The table holds 6 crystals of space group P-31m that contain nickel with their longitudinal speed of sound, Young's modulus, transverse speed of sound and density, all calculated with PBEsol using the unnamed code.

| crystal | longitudinal speed of sound (km/s) | Young's modulus (GPa) | transverse speed of sound (km/s) | density (g/cm³) |
|---|---|---|---|---|
| Co7Ni2 | 6.52 | 307 | 3.6 | 9.4 |
| FeCo8Ni3 | 6.42 | 288 | 3.5 | 9.3 |
| Ni2Rh7 | 6.27 | 369 | 3.5 | 12.0 |
| Ni2Ir7 | 5.47 | 484 | 3.1 | 20.2 |
| Ni2Cu7 | 5.41 | 183 | 2.7 | 9.4 |
| MgNi5Te6 | 4.18 | 82 | 1.9 | 8.0 |

I get the lowest density for MgNi5Te6 (8.0 g/cm³) and the highest density for Ni2Ir7 (20.2 g/cm³). Crystals with a higher density mostly have a higher Young's modulus as well, though not in every case. Compare Ni2Cu7 and FeCo8Ni3. The density of Ni2Cu7 is higher (9.4 g/cm³ against 9.3 g/cm³), and still its Young's modulus is lower (183 GPa against 288 GPa).